Crystals that contain zinc: mean nearest-neighbour distance, minimum direct gap and density

Below are the mean nearest-neighbour distance, minimum direct gap and density for 15 crystals that contain zinc, calculated with r2SCAN as implemented in the unnamed code. The mean atomic mass given in the table is derived from the formula alone.

```
crystal                   mean atomic mass (u)  mean nearest-neighbour distance (Å)  minimum direct gap (eV)  density (g/cm³)
KZnF3 (cubic perovskite)                  32.3                               2.1908                     6.61              4.0
SrZnF4 (Cmc2_1)                           38.2                               2.0731                     5.43              4.6
Na2HfZnO4 (C2/m)                          44.2                               2.1709                     3.97              6.4
ZnS2O5 (Pbcn)                             26.2                               1.6025                     3.84              3.5
MgZnS2 (I-42d)                            38.5                               2.3695                     3.39              3.0
ZnAlGaO4 (R3m)                            32.3                               1.9223                     2.53              5.2
CaZnO2 (P-4m2)                            34.4                               2.0668                     2.42              4.4
Zn5CdS6 (P3m1)                            52.6                               2.3473                     2.18              4.3
Mg2Zn2CdSe5 (I-4m2)                       68.7                               2.5182                     1.99              4.5
Zn3HgS4 (P-4m2)                           65.6                               2.3659                     1.56              5.2
MgZnCdTe3 (P3m1)                          97.5                               2.7341                     1.55              5.0
Zn2Pb2TeSe2S (P3m1)                      107.8                               2.6001                     1.48              5.9
Mg2ZnCd2HgTe6 (C2)                       108.8                               2.7504                     1.36              5.4
ZnCdTe2 (P3m1)                           108.2                               2.7097                     1.24              5.6
ZnCuAgSiTe4 (I-4)                         96.9                               2.5989                     0.45              5.7
```

On the whole, a higher mean atomic mass goes along with a smaller minimum direct gap in this set. The trend breaks for Na2HfZnO4 relative to ZnAlGaO4, where a higher mean atomic mass (44.2 u rather than 32.3 u) comes with a minimum direct gap that is larger, namely 3.97 eV rather than 2.53 eV. The same happens with SrZnF4 and ZnS2O5, where SrZnF4 has a higher mean atomic mass of 38.2 u against 26.2 u for ZnS2O5 and still ends up with a larger minimum direct gap, 5.43 eV as opposed to 3.84 eV. For the 5 crystals that contain tellurium, the mean minimum direct gap is 1.22 eV. The rest of the table averages 3.39 eV.